# Crystals of space group P2_1/c that contain oxygen: volume per atom, maximum atomic spin moment and formation energy

Calculated volume per atom, maximum atomic spin moment and formation energy are tabulated for 7 crystals of space group P2_1/c that contain oxygen. Calculations were done with PBE+U in VASP 6.6.1.

| crystal | volume per atom (Å³) | max. spin moment of an atom (μB) | formation energy (eV/atom) |
|---|---|---|---|
| Cs2RbCrO3 | 23.47 | 2.9 | -1.669 |
| Mn2Fe2Bi2O9 | 14.46 | 4.2 | -1.776 |
| NbFeCo2O6 | 10.73 | 4.3 | -1.948 |
| VTeO4 | 13.27 | 1.1 | -2.005 |
| V3Ge2O8 | 12.12 | 2.7 | -2.268 |
| Lu2VNiO6 | 10.93 | 1.8 | -3.067 |
| Gd2TiZnO6 | 12.03 | 6.8 | -3.360 |

Gd2TiZnO6 has the largest maximum atomic spin moment in the table, at 6.8 μB. VTeO4 has the smallest, at 1.1 μB. In this table, the maximum atomic spin moment does not follow the volume per atom in any clear way. The volume per atom of V3Ge2O8 (12.12 Å³) is close to that of Gd2TiZnO6 (12.03 Å³). Their maximum atomic spin moment, however, is 2.7 μB and 6.8 μB respectively.